## Calculated band gaps of crystals that contain tin

Using Elk with LDA, we calculated the band gaps of 6 crystals that contain tin. The results are tabulated here. All structures had previously been relaxed at the PBE+D3(BJ) level. The formula alone determines the mean atomic mass listed in the table.

```
crystal	structure	mean atomic mass (u)	band gap (eV)
SnTe2	P6_3mc	124.6	0.000
Sn3Te2Se4	P-3m1	103.0	0.000
SnSbCl	P3m1	92.0	0.000
HfSnS4	P3m1	70.9	0.873
ZrSnS4	P3m1	56.4	0.751
TiSnS4	P3m1	49.1	0.281
```

The series TiSnS4 0.281 eV, ZrSnS4 0.751 eV, HfSnS4 0.873 eV shows band gap growing with every step down the group. Crystals with a higher mean atomic mass tend to have a smaller band gap. An exception is HfSnS4, whose mean atomic mass of 70.9 u exceeds that of TiSnS4 (49.1 u), yet whose band gap (0.873 eV) is larger than that of TiSnS4 (0.281 eV).